Listed below are 10 crystals of two elements together with their formation energy and mean nearest-neighbour distance, as calculated with PET-MAD-S 1.6 in UPET. Unlike the other columns, the mean atomic mass is not calculated but read off from the formula.

| crystal | formation energy (eV/atom) | mean nearest-neighbour distance (Å) | mean atomic mass (u) |
|---|---|---|---|
| SiC3 (P3m1) | 0.400 | 1.65 | 16.0 |
| SiGe (Pm) | 0.013 | 2.38 | 50.4 |
| TiGe (NiAs type) | -0.458 | 2.63 | 60.2 |
| SiGe3 (Cm) | 0.003 | 2.41 | 61.5 |
| MoP (Pnma) | -0.612 | 2.44 | 63.5 |
| Zr3Ga2 (P4/mbm) | -0.623 | 2.72 | 82.6 |
| TaMo2 (Fmmm) | -0.071 | 2.72 | 124.3 |
| Li2Au5 (C2/m) | -0.295 | 2.72 | 142.7 |
| Ru2Pb3 (P-4c2) | 0.272 | 2.69 | 164.7 |
| CdBi2 (I4_122) | 0.047 | 3.00 | 176.8 |

In this set, no crystal exceeds CdBi2 in mean nearest-neighbour distance (3.00 Å), and none falls below SiC3 (1.65 Å). Crystals with a higher mean atomic mass mostly show a larger mean nearest-neighbour distance too, even if a few do not follow this pattern. One exception is Ru2Pb3: its mean atomic mass of 164.7 u is higher than that of Zr3Ga2 (82.6 u), but its mean nearest-neighbour distance, 2.69 Å, is smaller than the 2.72 Å of Zr3Ga2.